# Crystals that contain hafnium: calculated density, formation energy and maximum zone-centre phonon frequency without LO shift

The density, formation energy and maximum zone-centre phonon frequency without LO shift given here for 11 crystals that contain hafnium are results of PBE calculations run in VASP.

| crystal | structure | density (g/cm³) | formation energy (eV/atom) | max. phonon at Γ, no LO shift (cm⁻¹) |
|---|---|---|---|---|
| HfCoSi | half-Heusler | 9.1 | -0.575 | 255.1 |
| Sr2HfTiO6 | Amm2 | 6.2 | -3.261 | 750.3 |
| HfSnO4 | I4_1md | 7.9 | -2.567 | 752.9 |
| HfTiPb2O6 | Pmm2 | 8.8 | -2.450 | 701.6 |
| Hf2SiSnO8 | Cmm2 | 7.7 | -2.736 | 790.1 |
| NaLaHf2O6 | Amm2 | 7.3 | -3.275 | 772.3 |
| HfAl | WC type | 8.7 | -0.199 | 291.1 |
| Hf2SiPbO8 | I-4m2 | 7.9 | -2.525 | 896.0 |
| Zr2HfTiS8 | P-42m | 4.6 | -1.251 | 372.3 |
| HfPbO4 | Cmmm | 9.1 | -2.175 | 679.9 |
| HfZnP2 | R3m | 5.5 | -0.410 | 362.2 |

Most crystals with a higher maximum zone-centre phonon frequency without LO shift show a lower formation energy. Hf2SiPbO8 and Sr2HfTiO6 are one exception to this tendency: Hf2SiPbO8 has the higher maximum zone-centre phonon frequency without LO shift (896.0 cm⁻¹ against 750.3 cm⁻¹), yet its formation energy is higher (-2.525 eV/atom against -3.261 eV/atom). The values of formation energy span from -0.199 eV/atom for HfAl down to -3.275 eV/atom for NaLaHf2O6.

With PBE, calculated volumes usually come out slightly too large. This makes the densities slightly too low. These results do not establish that every crystal listed can be synthesised. Some of the crystals are known only from calculations.